Consider 8 crystals that contain gold. For each of them, minimum optical phonon frequency, formation energy, maximum zone-centre phonon frequency without LO shift and density were calculated with vdW-DF-cx, using SIESTA, and the results are collected in the table.

| crystal | min. optical phonon at Γ (cm⁻¹) | formation energy (eV/atom) | max. phonon at Γ, no LO shift (cm⁻¹) | density (g/cm³) |
|---|---|---|---|---|
| NaAu2 (cubic Laves) | 49.7 | -0.2729 | 223.83 | 11.3 |
| Au5Sn (R32) | 53.7 | -0.0493 | 157.26 | 16.9 |
| LaAuO3 (cubic perovskite) | -135.8 | -1.5709 | 694.43 | 9.0 |
| LaAu3 (Fm-3m) | 82.9 | -0.6543 | 146.28 | 14.0 |
| CuAuIBr (Pmm2) | -30.4 | -0.0988 | 150.27 | 6.8 |
| CoAuSn8 (C222) | 48.0 | -0.0728 | 189.94 | 8.3 |
| InAuSe2 (R3m) | 37.1 | -0.1281 | 161.99 | 8.5 |
| AgAuPd2 (C2/m) | 83.6 | -0.0528 | 207.74 | 13.6 |

If the rows are compared pairwise, the one with the higher density usually also has the higher minimum optical phonon frequency. Au5Sn runs against this trend. Its density is higher than that of AgAuPd2 (16.9 g/cm³ against 13.6 g/cm³), yet its minimum optical phonon frequency is lower (53.7 cm⁻¹ against 83.6 cm⁻¹). Of all entries, Au5Sn shows the highest density (16.9 g/cm³), while CuAuIBr shows the lowest (6.8 g/cm³). Before reading the table further, recall the convention: a phonon frequency listed as negative is imaginary. Such a frequency tells us that this form of the structure is not stable.